## Crystals of space group Pmm2 that contain molybdenum: calculated density, lattice parameter b and lattice parameter a

Calculations with GFN1-xTB in tblite supply the density, lattice parameter b and lattice parameter a of the 12 crystals of space group Pmm2 that contain molybdenum gathered in the following table. As for the mean atomic mass, it follows from the formula and involves no calculation.

| crystal | mean atomic mass (u) | density (g/cm³) | b (Å) | a (Å) |
|---|---|---|---|---|
| Ru11Mo | 100.64 | 11.5 | 13.17 | 2.768 |
| WMo3Se8 | 91.95 | 7.7 | 12.13 | 3.355 |
| VWMo2S8 | 56.93 | 5.6 | 11.30 | 3.214 |
| NbW2MoS8 | 67.75 | 6.6 | 11.38 | 3.214 |
| W3MoS8 | 75.33 | 7.3 | 11.52 | 3.211 |
| TaWMo2Se8 | 99.04 | 8.6 | 12.00 | 3.306 |
| TiMo3Se8 | 80.62 | 6.7 | 11.98 | 3.403 |
| NbMo3Se8 | 84.38 | 7.3 | 11.89 | 3.340 |
| W3MoSe8 | 106.60 | 9.3 | 12.11 | 3.300 |
| VW2MoS8 | 64.25 | 6.4 | 11.32 | 3.207 |
| NbWMo2Se8 | 91.70 | 8.0 | 11.88 | 3.321 |
| TaW2MoS8 | 75.09 | 7.3 | 11.44 | 3.200 |

Between VWMo2S8 and Ru11Mo lies the full spread in lattice parameter b, from 11.30 Å to 13.17 Å. Broadly, the lattice parameter b and the mean atomic mass move in the same direction: the larger the one, the higher the other, with some exceptions. For TiMo3Se8, the lattice parameter b of 11.98 Å exceeds the 11.88 Å of NbWMo2Se8, yet its mean atomic mass is lower, 80.62 u against 91.70 u, contrary to the trend. In the series VW2MoS8 11.32 Å, NbW2MoS8 11.38 Å, TaW2MoS8 11.44 Å, the lattice parameter b increases steadily from one member to the next. It should be kept in mind that calculations like these say nothing about whether each crystal can be made, and some are known only on paper.